The maximum zone-centre phonon frequency without LO shift, minimum optical phonon frequency and isotopically pure lattice thermal conductivity at 300 K of crystals that contain mercury

With PET-MAD-S 1.6 in UPET, the maximum zone-centre phonon frequency without LO shift, minimum optical phonon frequency and isotopically pure lattice thermal conductivity at 300 K were calculated for 9 crystals that contain mercury. The results are listed in the table.

```
crystal      structure  max. phonon at Γ, no LO shift (cm⁻¹)  min. optical phonon at Γ (cm⁻¹)  lattice thermal conductivity at 300 K, single isotopes (W/(m K))
BeHgS2            P3m1                                598.94                             58.7                                                              3.80
MgHgSe2           P3m1                                271.70                             40.7                                                              2.18
ZnHgSeS            R3m                                289.15                             34.2                                                              1.82
ZnHgS2            P3m1                                322.93                             38.1                                                              1.58
CdHgS2            P3m1                                288.15                             29.3                                                              1.56
Zn3Hg3Se2S4       P3m1                                319.33                             20.6                                                              1.29
Cd2HgSeS2        I-4m2                                263.74                             28.6                                                              1.21
MgHg4S5          I-4m2                                346.16                             19.5                                                              1.15
CdHgS2           P-4m2                                273.06                             27.5                                                              1.03
```

A tendency is seen between minimum optical phonon frequency and isotopically pure lattice thermal conductivity at 300 K. Where the minimum optical phonon frequency is higher, the isotopically pure lattice thermal conductivity at 300 K is mostly higher too. Against this tendency, the isotopically pure lattice thermal conductivity at 300 K of ZnHgS2 (1.58 W/(m K)) is lower than that of ZnHgSeS (1.82 W/(m K)), although ZnHgS2 has a higher minimum optical phonon frequency (38.1 cm⁻¹ against 34.2 cm⁻¹). At the top of the range in isotopically pure lattice thermal conductivity at 300 K stands BeHgS2, with 3.80 W/(m K). At the bottom stands CdHgS2 (P-4m2), with 1.03 W/(m K).